Distance to the site's neighbours and change in volume per atom of point defects in crystals that contain phosphorus

We used UPET 0.3.1 with PET-MAD-S 1.6 to calculate the distance to the site's neighbours and change in volume per atom of 13 point defects in crystals that contain phosphorus, and the table summarizes what came out.

| crystal | crystal structure | defect | mean distance to neighbours (Å) | change in volume (%) |
|---|---|---|---|---|
| In4As3P | Cmm2 | 16.7% Sn | 2.755 | 2.89 |
| Al8AsP7 | Cm | 12.5% Sn | 2.593 | 1.77 |
| ZrRuP | Pnma | 25% As | 2.667 | 1.67 |
| ZnCdPF | P-6m2 | Se-doped, cell of 32 atoms | 2.562 | 1.18 |
| MoP2 | Cmc2_1 | Pt-doped, cell of 36 atoms | 2.574 | 1.18 |
| RuP2 | Pnnm | 6.25% Ge | 2.447 | 0.87 |
| TaNbP2 | Pc | 12.5% Si | 2.571 | 0.82 |
| TiWPC | P-6m2 | S-doped, cell of 32 atoms | 2.507 | 0.07 |
| AlGa5As2P4 | P3m1 | 20% Zn | 2.381 | -0.24 |
| CdSnP2 | I-42d | Ga-doped, cell of 40 atoms | 2.378 | -1.24 |
| In2SbP | P3m1 | 25% S | 2.687 | -2.74 |
| AlGa2SbP2 | P3m1 | N-doped, cell of 24 atoms | 2.091 | -4.03 |
| Al2AsP | Pm | 16.7% C | 2.028 | -4.36 |

There is a general tendency for the change in volume per atom to be larger where the distance to the site's neighbours is larger. In2SbP with 25% S and Se-doped ZnCdPF run against this tendency. Although the distance to the site's neighbours of In2SbP with 25% S is larger, 2.687 Å as against 2.562 Å, its change in volume per atom (-2.74 %) is smaller than that of Se-doped ZnCdPF (1.18 %).